# Outward shift of the neighbours and maximum shift of a host atom for a set of point defects in crystals that contain carbon

The table below lists the outward shift of the neighbours and maximum shift of a host atom of 14 point defects in crystals that contain carbon, all calculated with PET-MAD-S 1.6 in UPET.

| crystal | crystal structure | defect | mean outward shift of neighbours (Å) | max. shift of a host atom (Å) |
|---|---|---|---|---|
| Ti6CN5 | C2/m | N vacancy (site 3 of 3), cell of 23 atoms | 0.06 | 0.065 |
| Ge3C | P3m1 | Ge vacancy (next to 1 C), cell of 35 atoms | 0.15 | 0.496 |
| Hf4CN2 | I4/mmm | C vacancy, cell of 34 atoms | 0.03 | 0.043 |
| Ta3NbC4 | P-6m2 | Ta-on-Nb antisite, cell of 32 atoms | -0.01 | 0.011 |
| Hf8C3N5 | C2/m | C-on-N antisite (site 3 of 3), cell of 32 atoms | -0.01 | 0.040 |
| TaNbC | P3m1 | Nb vacancy, cell of 26 atoms | 0.09 | 0.087 |
| Hf3NbC4 | R-3m | Nb-on-Hf antisite (site 1 of 2), cell of 32 atoms | -0.03 | 0.032 |
| Si3GeSn2C4 | Cm | Ge-on-Si antisite (site 2 of 3), cell of 30 atoms | 0.08 | 0.239 |
| Ti2CN | R-3m | Ti vacancy (next to 3 C and 3 N), cell of 31 atoms | 0.06 | 0.103 |
| HfAl2W3C2 | P3m1 | Hf-on-W antisite (site 3 of 3), cell of 32 atoms | 0.01 | 0.130 |
| Hf2TiCN2 | P-3m1 | N-on-C antisite, cell of 24 atoms | 0.02 | 0.018 |
| TaSiC2 | P3m1 | Si vacancy (site 1 of 2), cell of 31 atoms | 0.20 | 0.214 |
| ZrHf2TiC2N2 | P4/mmm | C vacancy, cell of 31 atoms | 0.06 | 0.094 |
| ZrHfC2 | R-3m | Zr-on-Hf antisite, cell of 28 atoms | 0.01 | 0.012 |

As a rule, crystals with a larger maximum shift of a host atom also have a larger outward shift of the neighbours, though there are exceptions. Not every pair follows this. The outward shift of the neighbours of the Hf-on-W antisite in HfAl2W3C2 (0.01 Å) is smaller than that of the N vacancy in Ti6CN5 (0.06 Å), even though the Hf-on-W antisite in HfAl2W3C2 has a larger maximum shift of a host atom, 0.130 Å against 0.065 Å. The maximum shift of a host atom ranges from 0.011 Å for the Ta-on-Nb antisite in Ta3NbC4 up to 0.496 Å for the Ge vacancy in Ge3C.